# Calculated density of states near the Fermi level and volume per atom of crystals of space group R3m

Here we compare 7 crystals of space group R3m. For each, the table gives the density of states near the Fermi level and volume per atom. These were calculated with LDA, using CP2K.

<table>
<tr><th>crystal</th><th>DOS within 0.2 eV of the Fermi level (states/eV per atom)</th><th>volume per atom (Å³)</th></tr>
<tr><td>Ga3Sb2As2N3</td><td>0.2</td><td>16.3</td></tr>
<tr><td>SnBi2P2I2</td><td>0.6</td><td>27.9</td></tr>
<tr><td>ZnSiPbS4</td><td>0.2</td><td>21.5</td></tr>
<tr><td>TiPbTe3</td><td>0.5</td><td>28.5</td></tr>
<tr><td>CdSnP2</td><td>0.1</td><td>24.7</td></tr>
<tr><td>Ti2Si3Sn2C3</td><td>0.6</td><td>15.0</td></tr>
<tr><td>Si2GeSn2</td><td>0.0</td><td>25.1</td></tr>
</table>

The density of states near the Fermi level does not follow the volume per atom in any clear way. Neither rises nor falls with the other.